### Data on films with (010) faces: mean nearest-neighbour distance and electron affinity

The table below lists the mean nearest-neighbour distance and electron affinity of 11 films with (010) faces, all calculated with PBE in Quantum ESPRESSO.

```
crystal        crystal structure    film  mean nearest-neighbour distance (Å)  electron affinity (eV)
SnPb2S3(010)              P2_1/m   4.2 Å                               2.6803                     3.2
GaInAsP(010)                  Cm  10.3 Å                               2.4499                     4.0
Lu2Sc3N5(010)               Immm   6.9 Å                               2.2363                     3.1
ZrO2(010)                 P2_1/c   7.9 Å                               2.0277                     1.7
YSc2AlN4(010)               C2/m   6.4 Å                               2.0069                     2.2
GaInN2(010)               Pmc2_1  11.8 Å                               2.0007                     4.6
ZnGeN2(010)               Pna2_1  13.0 Å                               1.8910                     4.4
HfSiO4(010)                 Cmmm  13.1 Å                               1.8588                     5.4
TiSiO4(010)                 Cmmm  12.7 Å                               1.8164                     6.5
SiO2(010)                     Cc  13.2 Å                               1.5935                     4.9
B4PN3(010)                    Cm   6.8 Å                               1.5779                     4.5
```

- The electron affinity and the mean nearest-neighbour distance tend to move in opposite directions: where the electron affinity is larger, the mean nearest-neighbour distance is mostly smaller.
- The tendency does not hold for every pair. SnPb2S3(010) has the larger electron affinity (3.2 eV against 1.7 eV for ZrO2(010)), yet its mean nearest-neighbour distance of 2.6803 Å is larger than that of ZrO2(010), at 2.0277 Å.
- The comparison of GaInAsP(010) with YSc2AlN4(010) yields an exception too, because the electron affinity of GaInAsP(010) is larger (4.0 eV against 2.2 eV) and yet its mean nearest-neighbour distance is larger, 2.4499 Å as opposed to 2.0069 Å for YSc2AlN4(010).